Crystals with the zinc-blende structure: density, formation energy and lattice parameter a

This section reports density, formation energy and lattice parameter a of 7 crystals with the zinc-blende structure, computed with PET-OMat-S in UPET 0.3.1. The mean atomic mass requires no calculation beyond the formula of each crystal.

| crystal | density (g/cm³) | formation energy (eV/atom) | mean atomic mass (u) | a (Å) |
|---|---|---|---|---|
| InBi | 6.7 | 0.03 | 162 | 6.863 |
| InSb | 5.4 | −0.11 | 118 | 6.634 |
| WP | 8.9 | 0.57 | 107 | 5.431 |
| InAs | 5.3 | −0.23 | 95 | 6.192 |
| InP | 4.6 | −0.23 | 73 | 5.959 |
| GaAs | 5.0 | −0.33 | 72 | 5.755 |
| InN | 6.6 | 0.04 | 64 | 5.051 |

A higher formation energy mostly goes with a higher density in this set. A counterexample is InP against GaAs: its formation energy is higher (−0.23 eV/atom against −0.33 eV/atom), but its density of 4.6 g/cm³ is lower than the 5.0 g/cm³ of GaAs. In the series InN 6.6 g/cm³, InP 4.6 g/cm³, InAs 5.3 g/cm³, InSb 5.4 g/cm³, InBi 6.7 g/cm³, where one element changes down its group, the density does not change monotonically.